Computed Fermi velocity and basal-plane product of resistivity and mean free path for crystals that contain platinum

We calculated the Fermi velocity and basal-plane product of resistivity and mean free path of 20 crystals that contain platinum with r2SCAN, running the calculations in the unnamed code. The table gathers the results. Note the difference in origin: the mean atomic mass follows from the formula, not from the calculations.

| crystal | mean Fermi velocity (×10⁵ m/s) | mean atomic mass (u) | basal-plane product of resistivity and mean free path (×10⁻¹⁶ Ω m²) |
|---|---|---|---|
| Pt3Re (I4/mmm) | 5.5 | 193 | 6.598 |
| Ag2Pt (CdI2 type) | 9.4 | 137 | 7.935 |
| Cu2Pt (CdI2 type) | 8.8 | 107 | 7.187 |
| Pt2Ge (I4/mmm) | 10.9 | 154 | 16.730 |
| Cu2Pt (I4/mmm) | 8.4 | 107 | 7.418 |
| AgPt (R-3m) | 9.0 | 151 | 7.295 |
| PtRh (P-3m1) | 3.3 | 149 | 4.501 |
| Au3Pt (I4/mmm) | 9.6 | 196 | 11.775 |
| AgPt2 (I4/mmm) | 3.5 | 166 | 5.874 |
| Al2PtMo (P4/mmm) | 3.1 | 86 | 11.193 |
| AlCu2Pt (P-3m1) | 6.4 | 87 | 7.180 |
| Pt2Sn (I4/mmm) | 10.9 | 170 | 10.991 |
| AuPt2 (I4/mmm) | 3.7 | 196 | 6.254 |
| Au3Pt (P-6m2) | 9.7 | 196 | 7.949 |
| LiPt (WC type) | 9.3 | 101 | 7.149 |
| NbPtMo2 (P4/mmm) | 5.2 | 120 | 6.041 |
| Pd3Pt (I4/mmm) | 2.7 | 129 | 4.545 |
| Al2Pt (CdI2 type) | 7.6 | 83 | 11.758 |
| AlCuPt2 (P3m1) | 6.6 | 120 | 9.634 |
| PtRh (P4/nmm) | 3.6 | 149 | 4.125 |

In this table, Fermi velocity and basal-plane product of resistivity and mean free path tend to move in the same direction, with a higher Fermi velocity in most cases pairing with a larger basal-plane product of resistivity and mean free path. Not every pair follows this rule. LiPt has a higher Fermi velocity than Al2PtMo (9.3 ×10⁵ m/s against 3.1 ×10⁵ m/s), yet its basal-plane product of resistivity and mean free path is smaller: 7.149 ×10⁻¹⁶ Ω m² against 11.193 ×10⁻¹⁶ Ω m². Ag2Pt and Al2Pt break the trend as well: Ag2Pt has the higher Fermi velocity (9.4 ×10⁵ m/s against 7.6 ×10⁵ m/s), yet its basal-plane product of resistivity and mean free path of 7.935 ×10⁻¹⁶ Ω m² is smaller than the 11.758 ×10⁻¹⁶ Ω m² of Al2Pt.